I calculated the band gap, energy above the bulk, layer spacing and mean nearest-neighbour distance of 8 sheets that contain oxygen with PBE+D3(BJ), using the unnamed code, and collected the results in the following table.

| crystal | form | band gap (eV) | energy above the bulk (J/m²) | layer spacing (Å) | mean nearest-neighbour distance (Å) |
|---|---|---|---|---|---|
| Bi2S2O | 2 layers | 0.67 | 0.71 | 13.855 | 2.5043 |
| SnO | 3 layers | 0.51 | 0.57 | 4.793 | 2.2430 |
| CeSO | 2 layers | 0.00 | 0.54 | 13.545 | 2.4640 |
| ZnSn3O4 | 3 layers | 1.50 | 0.50 | 4.628 | 2.0971 |
| PbO | 2 layers | 2.38 | 0.41 | 5.916 | 2.2534 |
| CoNiO4 | 2 layers | 0.00 | 0.35 | 4.414 | 1.8714 |
| LaYI2O2 | 2 layers | 3.54 | 0.31 | 9.119 | 2.6453 |
| As2O3 | 2 layers | 3.99 | 0.31 | 6.465 | 1.8118 |

At the top end, the mean nearest-neighbour distance of LaYI2O2 was 2.6453 Å. At the bottom end was As2O3, with a mean nearest-neighbour distance of 1.8118 Å. When the crystals were compared, those with a larger layer spacing mostly also had a larger mean nearest-neighbour distance. An exception to this was As2O3: its layer spacing (6.465 Å) was larger than that of SnO (4.793 Å), but its mean nearest-neighbour distance (1.8118 Å) was smaller than that of SnO (2.2430 Å).